Screening point defects in crystals that contain indium by substitution energy and change in volume per atom

The substitution energy and change in volume per atom shown below for 9 point defects in crystals that contain indium were calculated with SevenNet-l3i5, with every run done in SevenNet 0.13.0.

| crystal | crystal structure | defect | substitution energy (eV) | change in volume (%) |
|---|---|---|---|---|
| Ga3InO6 | Cm | N-doped, cell of 30 atoms | 4.57 | 0.8 |
| InAs | zinc blende | W-doped, cell of 32 atoms | 2.63 | −1.4 |
| AlIn5N6 | P3m1 | C-doped, cell of 36 atoms | 2.28 | 0.3 |
| In3As2N | P3m1 | C-doped, cell of 24 atoms | 1.32 | −0.7 |
| GaIn3Te4 | I-42m | Ge-doped, cell of 32 atoms | 0.82 | 0.1 |
| InSb | zinc blende | Zn-doped, cell of 32 atoms | −0.05 | −1.6 |
| InP | zinc blende | Hf-doped, cell of 32 atoms | −0.82 | −0.1 |
| Ga5InN6 | Cm | O-doped, cell of 36 atoms | −1.84 | 0.4 |
| InN | rock salt | Hf-doped, cell of 32 atoms | −4.10 | −0.2 |

N-doped Ga3InO6 has the largest change in volume per atom in the set, at 0.8 %, while the smallest change in volume per atom belongs to Zn-doped InSb, at −1.6 %. The substitution energy and the change in volume per atom appear to vary independently here. If we split the table into crystals that contain gallium and those that do not, the 3 in the first group have a mean change in volume per atom of 0.4 % and the rest a mean of −0.6 %.